### Results for crystals of three elements: formation energy and mean nearest-neighbour distance

For 10 crystals of three elements, the formation energy and mean nearest-neighbour distance were calculated with PBEsol, using VASP 6.6.1, and the results are collected in the table. The mean atomic mass is given for reference and is obtained from the formula alone.

<table>
<tr><th>crystal</th><th>structure</th><th>formation energy (eV/atom)</th><th>mean atomic mass (u)</th><th>mean nearest-neighbour distance (Å)</th></tr>
<tr><td>Ti2AlSn</td><td>P6_3/mmc</td><td>-0.2059</td><td>60.36</td><td>2.855</td></tr>
<tr><td>Sc6VTe2</td><td>P-62m</td><td>-0.5714</td><td>63.99</td><td>2.827</td></tr>
<tr><td>Hf8Si7Ge</td><td>C2/m</td><td>-0.5391</td><td>106.07</td><td>2.691</td></tr>
<tr><td>AgIrTe4</td><td>P2_1/c</td><td>-0.1703</td><td>135.08</td><td>2.678</td></tr>
<tr><td>NiCu2Ru</td><td>I4/mmm</td><td>0.2890</td><td>71.71</td><td>2.538</td></tr>
<tr><td>Al3GaS4</td><td>I-42m</td><td>-0.4867</td><td>34.86</td><td>2.427</td></tr>
<tr><td>SrCo2P2</td><td>I4/mmm</td><td>-0.9064</td><td>53.49</td><td>2.379</td></tr>
<tr><td>ZnCo6P4</td><td>P-6m2</td><td>-0.6256</td><td>49.35</td><td>2.245</td></tr>
<tr><td>LaFeO3</td><td>P-3m1</td><td>-2.0737</td><td>48.55</td><td>2.172</td></tr>
<tr><td>BaCuO2</td><td>Cmcm</td><td>-1.7533</td><td>58.22</td><td>2.061</td></tr>
</table>

No crystal here exceeds Ti2AlSn in mean nearest-neighbour distance, which reaches 2.855 Å, and none falls below BaCuO2, which comes to 2.061 Å. The formation energy and the mean nearest-neighbour distance move mostly in the same direction: a higher formation energy usually goes with a larger mean nearest-neighbour distance. NiCu2Ru and Sc6VTe2 go against this tendency: NiCu2Ru has the higher formation energy (0.2890 eV/atom against -0.5714 eV/atom), yet its mean nearest-neighbour distance is smaller, 2.538 Å against 2.827 Å.